## Band gap, transverse speed of sound, shear modulus and density calculated for crystals that contain zinc

The table below lists the band gap, transverse speed of sound, shear modulus and density of 14 crystals that contain zinc, all calculated with PBEsol in VASP.

```json
[
  {"crystal": "Na4ZnCdS4", "structure": "I222", "band gap (eV)": 2.004, "transverse speed of sound (km/s)": 2.00, "shear modulus (GPa)": 11.99, "density (g/cm³)": 3.0},
  {"crystal": "Mg2ZnCdS3O", "structure": "Pm", "band gap (eV)": 1.221, "transverse speed of sound (km/s)": 2.43, "shear modulus (GPa)": 21.26, "density (g/cm³)": 3.6},
  {"crystal": "ZnSiAsP", "structure": "I2_12_12_1", "band gap (eV)": 1.014, "transverse speed of sound (km/s)": 3.45, "shear modulus (GPa)": 49.29, "density (g/cm³)": 4.1},
  {"crystal": "Sr3CaZn2N4", "structure": "Amm2", "band gap (eV)": 0.786, "transverse speed of sound (km/s)": 2.92, "shear modulus (GPa)": 38.72, "density (g/cm³)": 4.5},
  {"crystal": "Mg3ZnCd2Te6", "structure": "P31m", "band gap (eV)": 1.296, "transverse speed of sound (km/s)": 1.66, "shear modulus (GPa)": 13.18, "density (g/cm³)": 4.8},
  {"crystal": "ZnS", "structure": "rock salt", "band gap (eV)": 0.000, "transverse speed of sound (km/s)": 3.14, "shear modulus (GPa)": 50.45, "density (g/cm³)": 5.1},
  {"crystal": "ZnGaInSe4", "structure": "I-4", "band gap (eV)": 1.113, "transverse speed of sound (km/s)": 2.01, "shear modulus (GPa)": 21.76, "density (g/cm³)": 5.4},
  {"crystal": "ZnSnAs2", "structure": "P-4m2", "band gap (eV)": 0.000, "transverse speed of sound (km/s)": 2.38, "shear modulus (GPa)": 31.38, "density (g/cm³)": 5.5},
  {"crystal": "ZnCd2Te2Se", "structure": "I-4m2", "band gap (eV)": 0.567, "transverse speed of sound (km/s)": 1.73, "shear modulus (GPa)": 17.21, "density (g/cm³)": 5.7},
  {"crystal": "ZnCdHgSe3", "structure": "P3m1", "band gap (eV)": 0.000, "transverse speed of sound (km/s)": 1.64, "shear modulus (GPa)": 17.28, "density (g/cm³)": 6.4},
  {"crystal": "Zn3SnTe4", "structure": "Pm-3m", "band gap (eV)": 0.000, "transverse speed of sound (km/s)": 2.07, "shear modulus (GPa)": 29.61, "density (g/cm³)": 6.9},
  {"crystal": "ZnCuO2", "structure": "P4/mmm", "band gap (eV)": 0.000, "transverse speed of sound (km/s)": 2.83, "shear modulus (GPa)": 56.64, "density (g/cm³)": 7.1},
  {"crystal": "Zn3Pd", "structure": "P-6m2", "band gap (eV)": 0.000, "transverse speed of sound (km/s)": 2.09, "shear modulus (GPa)": 38.64, "density (g/cm³)": 8.9},
  {"crystal": "Ac2ZnPb", "structure": "Heusler", "band gap (eV)": 0.000, "transverse speed of sound (km/s)": 1.28, "shear modulus (GPa)": 15.65, "density (g/cm³)": 9.5}
]
```

Crystals with a higher shear modulus tend to have a higher transverse speed of sound as well, though the rule is not without exceptions. ZnCdHgSe3 is an exception: its shear modulus is higher than that of Na4ZnCdS4 (17.28 GPa against 11.99 GPa), yet its transverse speed of sound is lower, 1.64 km/s against 2.00 km/s. If we separate the 5 crystals that contain cadmium from the rest, the mean shear modulus is 16.18 GPa in the first group and 36.90 GPa in the second.